The band gap and effective electron mass of 10 crystals that contain indium were computed with GPAW, using r2SCAN+D3(BJ), and are shown in the following table. The calculations used structures that had first been relaxed with r2SCAN.

| crystal | structure | band gap (eV) | electron mass (mₑ) |
|---|---|---|---|
| AlGa2In3P6 | Cm | 1.4 | 0.14 |
| Zn2Al3InO8 | R-3m | 3.5 | 0.33 |
| AlGaIn2P4 | Cm | 1.7 | 0.15 |
| AlGaIn2Sb4 | Cm | 0.4 | 0.03 |
| GaInCdS4 | Ama2 | 1.7 | 0.23 |
| AlGaIn2As4 | Cm | 0.7 | 0.05 |
| GaIn3Cd2S8 | C2 | 1.4 | 0.22 |
| AlGaIn2N4 | Cm | 1.1 | 0.14 |
| Ga2In2SbAsP2 | Pm | 0.3 | 0.07 |
| Ga3InCd2S8 | C2 | 1.5 | 0.24 |

The largest band gap in the table belongs to Zn2Al3InO8, at 3.5 eV. The smallest belongs to Ga2In2SbAsP2, at 0.3 eV. Crystals with a larger effective electron mass mostly have a larger band gap as well. The tendency does not hold for Ga3InCd2S8 and AlGaIn2P4. With 0.24 mₑ against 0.15 mₑ, Ga3InCd2S8 has the larger effective electron mass, but with 1.5 eV against 1.7 eV, its band gap is smaller. Going down a group in the series AlGaIn2N4 1.1 eV, AlGaIn2P4 1.7 eV, AlGaIn2As4 0.7 eV, AlGaIn2Sb4 0.4 eV, the band gap does not change in one direction throughout.